For 12 crystals that contain tantalum, the basal-plane Drude plasma energy, elastic constant C11 and c-axis product of resistivity and mean free path were calculated with PBE using VASP, and the values are given below.

| crystal | structure | basal-plane Drude plasma energy (eV) | C11 (GPa) | c-axis product of resistivity and mean free path (×10⁻¹⁶ Ω m²) |
|---|---|---|---|---|
| HfTa2C3 | P-3m1 | 6.1 | 567.42 | 11.56 |
| HfTa2C3 | I4/mmm | 6.6 | 557.83 | 8.74 |
| TaW2 | I4/mmm | 6.7 | 446.88 | 11.30 |
| TaNbN | P3m1 | 5.6 | 423.37 | 9.51 |
| TaAl | P4/mmm | 4.7 | 345.71 | 9.29 |
| TiTaMo2 | P4/mmm | 7.5 | 274.84 | 5.14 |
| TaCu2Ru | P4/mmm | 4.8 | 274.38 | 19.34 |
| TaInO2 | P-6m2 | 5.4 | 269.47 | 130.42 |
| TaMoSi2 | R-3m | 5.0 | 229.65 | 7.89 |
| TiTaSi2 | R-3m | 4.5 | 199.56 | 12.99 |
| TaAs | P-62m | 2.6 | 171.28 | 29.45 |
| TaInS2 | P-6m2 | 4.1 | 144.54 | 33.96 |

For HfTa2C3 (P-3m1) an elastic constant C11 of 567.42 GPa was obtained, the highest in the set, and for TaInS2 one of 144.54 GPa, the lowest. Where the elastic constant C11 is higher, the basal-plane Drude plasma energy is mostly higher too. One exception is given by HfTa2C3 (P-3m1), whose elastic constant C11 (567.42 GPa) is higher than that of TiTaMo2 (274.84 GPa) while its basal-plane Drude plasma energy (6.1 eV) is lower than that of TiTaMo2 (7.5 eV). A clear difference in basal-plane Drude plasma energy is found between TiTaMo2 (7.5 eV) and TaCu2Ru (4.8 eV), despite a nearly identical elastic constant C11 of 274.84 GPa and 274.38 GPa.